Germanium-doped crystals: gap between filled and empty levels and maximum atomic spin moment

Below are 9 germanium-doped crystals. The gap between filled and empty levels and maximum atomic spin moment shown for them are r2SCAN results from GPAW.

| crystal | crystal structure | defect | gap between filled and empty levels (eV) | max. spin moment of an atom (μB) |
|---|---|---|---|---|
| Al3B5N8 | Cm | Ge-doped, cell of 32 atoms | 0.517 | 0.112 |
| Na3Sb | P6_3/mmc | Ge-doped, cell of 24 atoms | 0.000 | 0.126 |
| Al3P2N | P3m1 | Ge-doped, cell of 24 atoms | 0.313 | 0.139 |
| P | – | Ge-doped, sheet, cell of 32 atoms | 0.822 | 0.141 |
| MgSiAs2 | I-42d | Ge-doped, cell of 32 atoms | 0.514 | 0.153 |
| AlN | wurtzite | Ge-doped, cell of 36 atoms | 0.236 | 0.179 |
| BN | – | Ge-doped, sheet, cell of 32 atoms | 1.026 | 0.206 |
| BPO4 | I-4 | Ge-doped, cell of 30 atoms | 0.770 | 0.265 |
| BeSe | zinc blende | Ge-doped, cell of 54 atoms | 0.000 | 0.297 |

- Ge-doped BeSe has the largest maximum atomic spin moment here, 0.297 μB. Ge-doped Al3B5N8 has the smallest, 0.112 μB.
- Does the gap between filled and empty levels follow the maximum atomic spin moment? In this table, not in any clear way.
- 3 of the crystals contain aluminium. Their average maximum atomic spin moment comes to 0.143 μB. The other crystals average 0.198 μB.
- Take Ge-doped Al3P2N and Ge-doped P. The maximum atomic spin moment barely differs, 0.139 μB versus 0.141 μB. The gap between filled and empty levels does differ, 0.313 eV versus 0.822 eV.